# Minimum direct gaps of crystals that contain thallium

We ran WC calculations in FLEUR on 13 crystals that contain thallium, and the table shows the resulting minimum direct gaps. These calculations start from structures that had already been relaxed with PBE. The mean atomic mass is not a result of the calculations but follows directly from the chemical formula.

| crystal | structure | minimum direct gap (eV) | mean atomic mass (u) |
|---|---|---|---|
| CsTlPb2F6 | R3 | 3.9 | 87 |
| TlBr | CsCl type | 1.9 | 142 |
| Tl5ICl4 | P4/mmm | 2.4 | 129 |
| NaLi4Tl3S4 | P-43m | 1.4 | 66 |
| Tl2CdSnTe4 | I-42m | 0.5 | 144 |
| TlCl | rock salt | 2.4 | 120 |
| Tl3Br2Cl | P-6m2 | 2.0 | 135 |
| TlBr | rock salt | 2.2 | 142 |
| Tl2BrCl | P4/mmm | 1.9 | 131 |
| TlI | rock salt | 2.1 | 166 |
| Tl2HCl | P4/mbm | 1.5 | 111 |
| TlF | rock salt | 2.1 | 112 |
| Al2TlP3 | I-4m2 | 0.9 | 59 |

Knowing the minimum direct gap of a crystal here does not tell you much about its mean atomic mass, since the two are not related in any obvious way.